### Table of densities of states near the Fermi level for crystals that contain silicon

For 19 crystals that contain silicon, the densities of states near the Fermi level were calculated with vdW-DF-cx, using SIESTA, and are summarised in the table. Relaxation of the structures had been carried out beforehand with PBE. Mean atomic masses are given for reference and were obtained from the formulae, not from the calculations.

```
crystal     structure  DOS within 0.2 eV of the Fermi level (states/eV per atom)  mean atomic mass (u)
TiSi             Cmmm                                                      0.561                    38
V6GaSi           Pm-3                                                      1.589                    50
PdPtSi2        Pmc2_1                                                      0.273                    89
Ti2TaVSi4        Pmm2                                                      0.520                    55
NiSi            P2_13                                                      0.341                    43
Pt4Si3Ge          R3m                                                      0.220                   117
Co2PtSi6         Immm                                                      0.294                    53
PdPtSiGe       Pmc2_1                                                      0.258                   101
TiSiGe           F222                                                      0.369                    50
ZrPtSi2        Pmn2_1                                                      0.273                    86
TiSi             Pnma                                                      0.308                    38
SiC         rock salt                                                      0.157                    20
HfSiN            Cmmm                                                      0.514                    74
Al4SiC2          R-3m                                                      0.237                    23
TiMoSi2Ge2         C2                                                      0.456                    58
CoAuSi2        Pmn2_1                                                      0.353                    78
TiNiSi2        Pmn2_1                                                      0.353                    41
LaIr2Si2       I4/mmm                                                      0.375                   116
Ni4Si3Ge           R3                                                      0.357                    49
```

The density of states near the Fermi level and the mean atomic mass do not appear to be related in any clear way here. At the ends of the range of the density of states near the Fermi level stand V6GaSi (1.589 states/eV per atom) and SiC (0.157 states/eV per atom).